For each of 13 gallium-doped crystals that contain silicon, the change in volume per atom and substitution energy were calculated using r2SCAN as implemented in VASP 6.6.1, and the results are collected in the following table.

```
crystal     crystal structure                      defect  change in volume (%)  substitution energy (eV)
CdSiP2                  I-42d  Ga-doped, cell of 32 atoms                   0.9                     0.734
Si7Sn                   I-42m  Ga-doped, cell of 32 atoms                  -1.4                     0.158
WMoSi4                     P2  Ga-doped, cell of 36 atoms                   0.5                     0.051
KAlSiO4                  P31c  Ga-doped, cell of 42 atoms                   2.3                     6.432
Mo3Si                   Pm-3n  Ga-doped, cell of 32 atoms                   0.4                     0.460
LaPt3Si                  P4mm  Ga-doped, cell of 30 atoms                   0.6                     0.650
Ge2SiN4                 I-42d  Ga-doped, cell of 28 atoms                   0.8                     0.648
PdSi                    P2_13  Ga-doped, cell of 32 atoms                  -0.1                    -0.929
Zn3Si2GeN6               P31m  Ga-doped, cell of 36 atoms                   0.9                     1.165
Ni2MoSi3                  R3m  Ga-doped, cell of 24 atoms                   0.9                    -0.067
Si4GeC3                  Pmm2  Ga-doped, cell of 32 atoms                   0.3                    -0.702
ZrSiC2                    R3m  Ga-doped, cell of 28 atoms                   1.2                     1.539
HfSiC2                    R3m  Ga-doped, cell of 28 atoms                   1.2                     1.613
```

Crystals with a larger change in volume per atom generally also have a higher substitution energy, although the trend is not without exceptions. Ga-doped Ni2MoSi3 and Ga-doped Mo3Si depart from this trend: Ga-doped Ni2MoSi3 has the larger change in volume per atom (0.9 % against 0.4 %), yet its substitution energy is lower (-0.067 eV against 0.460 eV). A comparison of Ga-doped Si4GeC3 with Ga-doped Si7Sn gives a further counter-example. Despite its larger change in volume per atom (0.3 %, against -1.4 % for Ga-doped Si7Sn), Ga-doped Si4GeC3 shows a substitution energy of -0.702 eV, which is lower than the value of 0.158 eV obtained for Ga-doped Si7Sn.

All defects are neutral, and their energies refer to atoms exchanged with the pure elements.